Density of states near the Fermi level and Fermi velocity for a set of crystals of space group P3m1: calculated values

For 6 crystals of space group P3m1, the density of states near the Fermi level and Fermi velocity were calculated with LDA using Quantum ESPRESSO. The results are collected in the following table. The crystal structures used in these calculations had previously been relaxed with PBE. Unlike the other columns, the mean atomic mass is derived from the formula alone and was not calculated.

| crystal | DOS within 0.2 eV of the Fermi level (states/eV per atom) | mean atomic mass (u) | mean Fermi velocity (×10⁵ m/s) |
|---|---|---|---|
| HfTaCN | 0.201 | 96.4 | 4.9 |
| HfNbCN | 0.178 | 74.4 | 4.7 |
| ZrHfCN | 0.321 | 73.9 | 5.0 |
| Ge3C | 0.200 | 57.5 | 4.5 |
| AlFeSbN | 0.559 | 54.6 | 5.0 |
| Si3C | 0.221 | 24.1 | 5.2 |

A higher Fermi velocity mostly goes together with a higher density of states near the Fermi level in this table. One departure from the trend concerns Si3C and AlFeSbN. With a Fermi velocity of 5.2 ×10⁵ m/s, Si3C lies above AlFeSbN at 5.0 ×10⁵ m/s, but its density of states near the Fermi level, 0.221 states/eV per atom, is lower than that of AlFeSbN, 0.559 states/eV per atom. The density of states near the Fermi level ranges from 0.178 states/eV per atom for HfNbCN to 0.559 states/eV per atom for AlFeSbN.